For 19 selenium vacancies in crystals that contain selenium we compute the gap between filled and empty levels and defect formation energy with PBEsol in VASP. The table gives the values.

| crystal | crystal structure | defect | gap between filled and empty levels (eV) | defect formation energy (eV) |
|---|---|---|---|---|
| Se | P3_221 | Se vacancy, cell of 26 atoms | 0.0 | 1.3 |
| BiSeCl | Pnma | Se vacancy, cell of 23 atoms | 1.5 | 1.4 |
| Ta2Se5 | Pbam | Se vacancy (site 1 of 3), cell of 27 atoms | 0.0 | 2.8 |
| Sn4Se3S5 | Cm | Se vacancy (site 2 of 3), cell of 23 atoms | 0.4 | 1.2 |
| MgZnSe2 | P3m1 | Se vacancy (site 4 of 6), cell of 35 atoms | 1.3 | 3.7 |
| GaSe | – | Se vacancy (site 2 of 3), sheet, cell of 35 atoms | 1.3 | 1.6 |
| Ga6Te2Se3S | – | Se vacancy (site 2 of 2), sheet, cell of 35 atoms | 0.7 | 2.9 |
| Zn4SeS3 | P3m1 | Se vacancy, cell of 31 atoms | 1.3 | 3.3 |
| SrMgSe2 | R-3m | Se vacancy, −1.5% biaxial strain in the (0001) plane, cell of 27 atoms | 0.6 | 4.2 |
| Sr3Te2Se | P-6m2 | Se vacancy, cell of 23 atoms | 0.0 | 4.6 |
| TeSe5 | C2 | Se vacancy (site 2 of 3), cell of 35 atoms | 0.0 | 1.0 |
| CdSe2 | Pa-3 | Se vacancy, cell of 23 atoms | 0.6 | 0.8 |
| Ga6TeSe5 | – | Se vacancy (site 3 of 3), sheet, cell of 35 atoms | 0.8 | 2.9 |
| Cd2HgTe2Se | P3m1 | Se vacancy, cell of 23 atoms | 0.4 | 2.6 |
| MnSe | NiAs type | Se vacancy, cell of 35 atoms | 0.0 | 3.1 |
| CdSe | wurtzite | Se vacancy, cell of 35 atoms | 1.1 | 1.5 |
| Cd6TeSe5 | P3m1 | Se vacancy (site 2 of 5), cell of 35 atoms | 0.1 | 2.6 |
| MgCd5Se3S3 | Pm | Se vacancy (next to 4 Cd), cell of 23 atoms | 1.4 | 2.6 |
| Zn6Se5S | P3m1 | Se vacancy (site 2 of 5), cell of 35 atoms | 1.4 | 3.5 |

In this table the gap between filled and empty levels and the defect formation energy show no clear relation.

All defects carry no charge. Their energies assume that atoms are exchanged with the pure elements.